Calculated formation energy, density and mean nearest-neighbour distance of crystals that contain iridium

The table below lists the formation energy, density and mean nearest-neighbour distance of 10 crystals that contain iridium. All values were calculated with PET-MAD-S 1.6 in UPET.

```
crystal,structure,formation energy (eV/atom),density (g/cm³),mean nearest-neighbour distance (Å)
LaIrSi3,I4mm,-0.897,7.63,2.531
HfTiIr4,F-43m,-0.601,16.95,2.727
TiIr2W,Pmm2,-0.556,17.06,2.703
Ti2IrMoSi4,Pm,-0.536,7.22,2.468
YIrC2,Amm2,-0.447,9.42,1.882
VIr3,I4/mmm,-0.429,18.71,2.698
Ir3Mo,Cu3Au type,-0.284,19.22,2.739
RhIr3,I4/mmm,-0.010,19.96,2.713
IrRu,C2/m,-0.009,17.50,2.683
CuIr3,Cu3Au type,0.227,19.26,2.692
```

The formation energy ranges from -0.897 eV/atom for LaIrSi3 to 0.227 eV/atom for CuIr3. Looking down the table, one sees that the density mostly follows the formation energy: crystals with a higher formation energy usually have a higher density.

The trend does not hold for Ti2IrMoSi4 and HfTiIr4. Although Ti2IrMoSi4 has the higher formation energy of the two (-0.536 eV/atom against -0.601 eV/atom), its density is lower than that of HfTiIr4 (7.22 g/cm³ against 16.95 g/cm³). Here, too, the tendency does not hold for YIrC2 compared with TiIr2W. With -0.447 eV/atom, YIrC2 has the higher formation energy of the two (against -0.556 eV/atom for TiIr2W), but its density, 9.42 g/cm³, is lower than that of TiIr2W, 17.06 g/cm³. The 3 crystals that contain titanium have a mean formation energy of -0.564 eV/atom, compared with -0.264 eV/atom for the remaining crystals.